### Point defects in crystals that contain niobium: maximum gap near the Fermi level and substitution energy

Below you will find 9 point defects in crystals that contain niobium, together with their maximum gap near the Fermi level and substitution energy. These numbers were calculated using Quantum ESPRESSO 7.5 and PBE.

```
crystal     crystal structure                                                             defect  max. gap near the Fermi level (eV)  substitution energy (eV)
K2TaNbO6                  R3m                                         Zr-doped, cell of 40 atoms                               2.326                     0.245
Li2NbCo3O8               R-3m                                         Cd-doped, cell of 28 atoms                               0.690                     1.370
Nb3Ga3N8                   Pm                                         Ge-doped, cell of 28 atoms                               1.705                     0.953
TaNbO5                 Pmn2_1                                         As-doped, cell of 28 atoms                               1.448                     6.562
NaNbO3                    R3c                                          F-doped, cell of 30 atoms                               1.954                    -0.649
NbAlO4                   Cmmm  Mo-doped, +2% biaxial strain in the (001) plane, cell of 24 atoms                               0.479                     2.636
LiNbO3                    R3c                                         Mg-doped, cell of 40 atoms                               3.185                     0.095
Li2TaNbO6                  R3                                         Pt-doped, cell of 40 atoms                               0.766                     6.769
NaLiNb2O6                  R3                                         Ru-doped, cell of 40 atoms                               0.977                     6.926
```

The substitution energy and the maximum gap near the Fermi level tend to move in opposite directions in this table, although not without exception. Compare Ru-doped NaLiNb2O6 with Mo-doped NbAlO4. Although Ru-doped NaLiNb2O6 has the higher substitution energy of the two (6.926 eV and 2.636 eV), its maximum gap near the Fermi level of 0.977 eV is larger than the 0.479 eV of Mo-doped NbAlO4.

The same thing happens with As-doped TaNbO5 and Cd-doped Li2NbCo3O8. Although As-doped TaNbO5 has a higher substitution energy than Cd-doped Li2NbCo3O8 (6.562 eV versus 1.370 eV), its maximum gap near the Fermi level is larger (1.448 eV versus 0.690 eV). The highest substitution energy in this table is that of Ru-doped NaLiNb2O6, 6.926 eV, while the lowest is that of F-doped NaNbO3, -0.649 eV. All defects here are neutral. Their energies refer to atoms exchanged with the pure elements.